# Table of volume per atom, c-axis lattice thermal conductivity at 300 K and density for crystals that contain arsenic

I ran PET-MAD-S 1.6 calculations in UPET for 11 crystals that contain arsenic. The table gives their volume per atom, c-axis lattice thermal conductivity at 300 K and density.

```json
[
  {"crystal": "Al4GaAs5", "structure": "I-4", "volume per atom (Å³)": 22.908, "c-axis lattice thermal conductivity at 300 K (W/(m K))": 40, "density (g/cm³)": 4.0},
  {"crystal": "GaAlAs2", "structure": "I-42d", "volume per atom (Å³)": 22.885, "c-axis lattice thermal conductivity at 300 K (W/(m K))": 37, "density (g/cm³)": 4.5},
  {"crystal": "Al4AsP3", "structure": "R3m", "volume per atom (Å³)": 21.099, "c-axis lattice thermal conductivity at 300 K (W/(m K))": 35, "density (g/cm³)": 2.7},
  {"crystal": "GaAl3As4", "structure": "R3m", "volume per atom (Å³)": 22.891, "c-axis lattice thermal conductivity at 300 K (W/(m K))": 30, "density (g/cm³)": 4.1},
  {"crystal": "Ga2BAs3", "structure": "I-4m2", "volume per atom (Å³)": 19.450, "c-axis lattice thermal conductivity at 300 K (W/(m K))": 27, "density (g/cm³)": 5.3},
  {"crystal": "AlInAs2", "structure": "P-4m2", "volume per atom (Å³)": 25.513, "c-axis lattice thermal conductivity at 300 K (W/(m K))": 21, "density (g/cm³)": 4.7},
  {"crystal": "Al3In2As3P2", "structure": "R3m", "volume per atom (Å³)": 24.028, "c-axis lattice thermal conductivity at 300 K (W/(m K))": 11, "density (g/cm³)": 4.1},
  {"crystal": "In7Sb6As", "structure": "R3m", "volume per atom (Å³)": 33.983, "c-axis lattice thermal conductivity at 300 K (W/(m K))": 10, "density (g/cm³)": 5.6},
  {"crystal": "In6SbAs3P2", "structure": "P3m1", "volume per atom (Å³)": 28.476, "c-axis lattice thermal conductivity at 300 K (W/(m K))": 9, "density (g/cm³)": 5.3},
  {"crystal": "CdAs2", "structure": "I4_122", "volume per atom (Å³)": 25.567, "c-axis lattice thermal conductivity at 300 K (W/(m K))": 4, "density (g/cm³)": 5.7},
  {"crystal": "NaSrAs", "structure": "P-62m", "volume per atom (Å³)": 27.043, "c-axis lattice thermal conductivity at 300 K (W/(m K))": 3, "density (g/cm³)": 3.8}
]
```

C-axis lattice thermal conductivity at 300 K and volume per atom mostly move in opposite directions. Where the c-axis lattice thermal conductivity at 300 K is higher, the volume per atom is usually smaller. Against this, Al4GaAs5 has a higher c-axis lattice thermal conductivity at 300 K than Ga2BAs3 (40 W/(m K) against 27 W/(m K)). Its volume per atom, 22.908 Å³, is larger than that of Ga2BAs3, 19.450 Å³.

Split the table by whether the crystals contain gallium. The 4 that do average 34 W/(m K) in c-axis lattice thermal conductivity at 300 K, the others 13 W/(m K). Al4GaAs5 comes out with the highest c-axis lattice thermal conductivity at 300 K, 40 W/(m K). At the other end is NaSrAs, with 3 W/(m K).